In the table that follows, 11 crystals that contain antimony are listed together with their heat capacity at 300 K and Debye temperature, as calculated with PET-OMAD-S in UPET 0.3.1.

| crystal | structure | isobaric heat capacity at 300 K (J/(K·mol of atoms)) | elastic Debye temperature (K) |
|---|---|---|---|
| MgAuSb | half-Heusler | 24.8 | 194.86 |
| Ta6SnSb | Pm-3 | 24.4 | 286.94 |
| K4Mg4Sb3P | I4mm | 24.4 | 235.86 |
| IrSbSe | P2_13 | 23.7 | 322.96 |
| Ga4SbAs3 | I-42m | 23.5 | 298.93 |
| In3SbP2 | I-4m2 | 23.3 | 232.07 |
| Ca3SbN | Pm-3m | 23.0 | 435.41 |
| Al2GaSbAs2 | I-4m2 | 22.8 | 307.49 |
| Ga4SbN3 | P-43m | 21.1 | 413.43 |
| NaSbO3 | R-3 | 19.7 | 379.35 |
| B4Sb3P | P-43m | 18.2 | 466.58 |

The values of the heat capacity at 300 K extend from 18.2 J/(K·mol of atoms), obtained for B4Sb3P, up to 24.8 J/(K·mol of atoms), obtained for MgAuSb. A tendency is seen for the Debye temperature to decrease as the heat capacity at 300 K increases: crystals with a higher heat capacity at 300 K mostly show a lower Debye temperature. The tendency does not hold for Ta6SnSb and In3SbP2. Here Ta6SnSb has the higher heat capacity at 300 K (24.4 J/(K·mol of atoms), against 23.3 J/(K·mol of atoms) for In3SbP2), but its Debye temperature, 286.94 K, is higher than the 232.07 K found for In3SbP2. The comparison of Ca3SbN with Al2GaSbAs2 is instructive. With a heat capacity at 300 K of 23.0 J/(K·mol of atoms) and 22.8 J/(K·mol of atoms), respectively, the two are almost alike in this respect, but their Debye temperatures of 435.41 K and 307.49 K are clearly distinct.